The 10 crystals of space group Pm that contain nitrogen in the table below were treated with WC in SIESTA, and their calculated lattice parameters b are listed. Unlike the other columns, the mean atomic mass is obtained from the formula rather than from the calculations.

```
crystal,mean atomic mass (u),b (Å)
Al2In2As3N,65.3,3.86
Hf3Ge3N8,61.8,3.29
Si3Pb3N8,58.4,3.17
AlGa2InAs2N2,57.4,3.62
ZnIn6SiN8,55.9,3.41
Hf3Si3N8,52.3,3.15
Y6ZnSiN8,46.2,3.70
ZnGa6SiN8,39.0,3.15
Ti3Si3N8,24.3,3.05
ZnAl6SiN8,23.0,3.10
```

Crystals with a higher mean atomic mass generally have a larger lattice parameter b as well. This tendency is not without exceptions. Si3Pb3N8 has a higher mean atomic mass than Y6ZnSiN8 (58.4 u against 46.2 u), yet its lattice parameter b is smaller (3.17 Å against 3.70 Å).